Table of densities for crystals that contain molybdenum

For 13 crystals that contain molybdenum we calculated the densities with optB86b-vdW in VASP, and the results are gathered in the table below. The mean atomic mass is not a result of the calculations but follows directly from the chemical formula.

<table>
<tr><th>crystal</th><th>structure</th><th>mean atomic mass (u)</th><th>density (g/cm³)</th></tr>
<tr><td>WMo3Te8</td><td>P-6m2</td><td>124.37</td><td>8.2</td></tr>
<tr><td>HfMo2</td><td>cubic Laves</td><td>123.46</td><td>11.6</td></tr>
<tr><td>TaMo3</td><td>P4/mmm</td><td>117.20</td><td>12.1</td></tr>
<tr><td>MoTe2</td><td>P6_3/mmc</td><td>117.05</td><td>7.7</td></tr>
<tr><td>ZrW2MoN2</td><td>Amm2</td><td>97.14</td><td>12.2</td></tr>
<tr><td>MnMo</td><td>CsCl type</td><td>75.44</td><td>9.6</td></tr>
<tr><td>MoSiGe</td><td>P3_212</td><td>65.55</td><td>7.5</td></tr>
<tr><td>AlMo</td><td>Cmme</td><td>61.47</td><td>6.5</td></tr>
<tr><td>HfMo2Si6</td><td>C222</td><td>59.88</td><td>6.9</td></tr>
<tr><td>MoN</td><td>NiAs type</td><td>54.98</td><td>9.2</td></tr>
<tr><td>MoSi2</td><td>P6_222</td><td>50.71</td><td>6.2</td></tr>
<tr><td>MoB2</td><td>P6/mmm</td><td>39.19</td><td>7.4</td></tr>
<tr><td>Ti3MoSi8</td><td>C222</td><td>38.69</td><td>4.6</td></tr>
</table>

Crystals with a higher density mostly have a higher mean atomic mass as well, although the trend is not strict. The tendency does not hold for ZrW2MoN2 and WMo3Te8. Although the density of ZrW2MoN2 is higher (12.2 g/cm³ against 8.2 g/cm³), its mean atomic mass is lower than that of WMo3Te8 (97.14 u against 124.37 u). Because density is the mean atomic mass over the volume per atom, the roomier packing of WMo3Te8 (25.338 Å³ per atom, against 13.189 Å³ for ZrW2MoN2) accounts for its lower density, even though its atoms are heavier.